The table lists the lattice parameter c and mean nearest-neighbour distance of 9 crystals of space group P4/mmm that contain nitrogen, calculated with rSCAN in VASP. No calculation is needed for the mean atomic mass, which the formula fixes.

| crystal | c (Å) | mean atomic mass (u) | mean nearest-neighbour distance (Å) |
|---|---|---|---|
| YGaN2 | 4.619 | 46.7 | 2.310 |
| PbSbNO2 | 4.046 | 75.0 | 2.189 |
| NbPbNO2 | 4.127 | 69.2 | 2.188 |
| TaPbNO2 | 4.135 | 86.8 | 2.186 |
| Li2PbAsN | 4.686 | 62.0 | 2.292 |
| ZrHfN2 | 4.541 | 74.4 | 2.271 |
| YAlN2 | 4.558 | 36.0 | 2.279 |
| YInN2 | 4.786 | 57.9 | 2.393 |
| ScAlN2 | 4.318 | 25.0 | 2.152 |

Crystals with a larger mean nearest-neighbour distance tend to have a larger lattice parameter c as well. Despite a mean nearest-neighbour distance of 2.189 Å, larger than the 2.152 Å of ScAlN2, PbSbNO2 has a lattice parameter c of 4.046 Å, which is smaller than the 4.318 Å of ScAlN2.